Listed here are 8 crystals that contain arsenic with their bulk modulus and mean nearest-neighbour distance. These are calculated values, obtained with SevenNet-0 in SevenNet, not measurements.

```
crystal      structure  bulk modulus (GPa)  mean nearest-neighbour distance (Å)
Sn4As3P          Pm-3m               46.20                               2.8853
Co2SbAs             Cm              134.76                               2.3933
GaIn3Sb2As2       P3m1               38.42                               2.6897
Al3BAs2P2           Pm               81.93                               2.2300
Ga5InAs5P           P1               58.23                               2.4643
AlNi4As3         P-3m1              133.21                               2.4079
VAsO4             Cmcm               77.84                               1.7600
Na2CdFeAs2       P-4m2               23.71                               2.7934
```

As a rule, crystals with a higher bulk modulus have a smaller mean nearest-neighbour distance, though the tendency is not strict. Compare Co2SbAs with VAsO4: the bulk modulus of Co2SbAs is higher (134.76 GPa against 77.84 GPa), while its mean nearest-neighbour distance is larger (2.3933 Å against 1.7600 Å). This runs against the tendency. Among these crystals the bulk modulus is highest for Co2SbAs and lowest for Na2CdFeAs2, with values of 134.76 GPa and 23.71 GPa.